# The density of states near the Fermi level and Fermi velocity of crystals that contain silicon

We consider here 7 crystals that contain silicon, whose density of states near the Fermi level and Fermi velocity were computed with PBE in Elk and are listed in the table that follows. Unlike the other columns, the mean atomic mass is fixed by the formula alone and was not calculated.

```
crystal,structure,DOS within 0.2 eV of the Fermi level (states/eV per atom),mean atomic mass (u),mean Fermi velocity (×10⁵ m/s)
CoMoSi,half-Heusler,1.33,61,1.8
ZrVSi2,Pmmm,0.75,50,3.8
VSi,Cmmm,0.71,40,4.5
TaNbSiC,R3m,0.68,78,4.8
NbVSi2,Pmmm,0.64,50,4.9
NiPtSi,half-Heusler,0.63,94,6.5
HfSiN2,P4/mmm,0.40,59,7.3
```

The extremes of density of states near the Fermi level are found in CoMoSi (1.33 states/eV per atom) and HfSiN2 (0.40 states/eV per atom). Sorting the crystals by density of states near the Fermi level and by Fermi velocity yields two sequences that are mirror images of each other.